The maximum shift of a host atom and gap between filled and empty levels of sulfur vacancies

The maximum shift of a host atom and gap between filled and empty levels of 16 sulfur vacancies were computed with PBE+D3(BJ). GPAW was used for all runs, and the table shows the results.

| crystal | crystal structure | defect | max. shift of a host atom (Å) | gap between filled and empty levels (eV) |
|---|---|---|---|---|
| BiSCl | Pnma | S vacancy, cell of 23 atoms | 0.493 | 1.54 |
| Hf5SeS9 | P3m1 | S vacancy (site 8 of 9), cell of 44 atoms | 0.336 | 0.00 |
| HfS2 | CdI2 type | S vacancy, cell of 26 atoms | 0.307 | 0.00 |
| TiSnSeS3 | P3m1 | S vacancy (site 1 of 3), cell of 23 atoms | 0.290 | 0.00 |
| Al2SeS | P-6m2 | S vacancy, cell of 31 atoms | 0.179 | 0.75 |
| Mo4Te3SeS4 | P3m1 | S vacancy (site 2 of 4), cell of 35 atoms | 0.116 | 0.00 |
| WMo3Se5S3 | P3m1 | S vacancy (site 1 of 3), cell of 35 atoms | 0.092 | 0.10 |
| W2Mo2SeS7 | Cm | S vacancy (site 1 of 7), cell of 23 atoms | 0.069 | 0.48 |
| WMoTeS3 | P3m1 | S vacancy (site 2 of 3), cell of 23 atoms | 0.065 | 0.00 |
| W3MoS8 | Pmm2 | S vacancy (site 1 of 4), cell of 23 atoms | 0.051 | 0.41 |
| WMoS4 | P-6m2 | S vacancy (next to 3 Mo), +2.25% biaxial strain in the (0001) plane, cell of 23 atoms | 0.049 | 0.00 |
| MoS2 | P6_3/mmc | S vacancy, +2% biaxial strain in the (0001) plane, cell of 23 atoms | 0.047 | 0.04 |
| Mo2TeSe2S | P3m1 | S vacancy, cell of 23 atoms | 0.045 | 0.00 |
| W4TeS7 | P3m1 | S vacancy (site 7 of 7), cell of 35 atoms | 0.039 | 0.45 |
| WSeS | P-3m1 | S vacancy (site 2 of 2), cell of 35 atoms | 0.038 | 0.28 |
| WMoSeS3 | P3m1 | S vacancy (site 6 of 6), cell of 35 atoms | 0.034 | 0.40 |

The data give no clear trend between the gap between filled and empty levels and the maximum shift of a host atom. Of the crystals in the table, 9 contain molybdenum. They average 0.063 Å in maximum shift of a host atom. The remaining crystals average 0.240 Å.